The table lists 9 point defects in crystals that contain silicon. For each, it gives the distance to the site's neighbours and change in volume per atom. All values were calculated with optB88-vdW in SIESTA 5.4.2.

| crystal | crystal structure | defect | mean distance to neighbours (Å) | change in volume (%) |
|---|---|---|---|---|
| SiO2 | C2/c | Ge-doped, cell of 24 atoms | 1.7626 | 1.9 |
| TaSiC2 | P3m1 | 11.1% B | 1.7979 | -1.6 |
| SiGe3O8 | Cmmm | Bi-doped, cell of 24 atoms | 2.1662 | 8.4 |
| Zr3SiO8 | Cmmm | Sb-doped, cell of 24 atoms | 2.1850 | 1.2 |
| SiGe | R3m | 25% C | 2.2075 | -13.2 |
| SiGe2Sn | R3m | 25% B | 2.2470 | -5.2 |
| Si6GeC5 | P31m | 16.7% Bi | 2.4712 | 12.2 |
| CoNi3Si8 | Cmmm | Ag-doped, cell of 24 atoms | 2.5560 | 5.0 |
| CdSiP2 | I-42d | Pb-doped, cell of 40 atoms | 2.8238 | 1.7 |

Si6GeC5 with 16.7% Bi has the largest change in volume per atom in the table, at 12.2 %. SiGe with 25% C has the smallest, at -13.2 %. In this set, the change in volume per atom does not follow the distance to the site's neighbours in any clear way. Bi-doped SiGe3O8 and SiGe with 25% C have nearly the same distance to the site's neighbours: 2.1662 Å and 2.2075 Å. Their change in volume per atom differs clearly: 8.4 % and -13.2 %.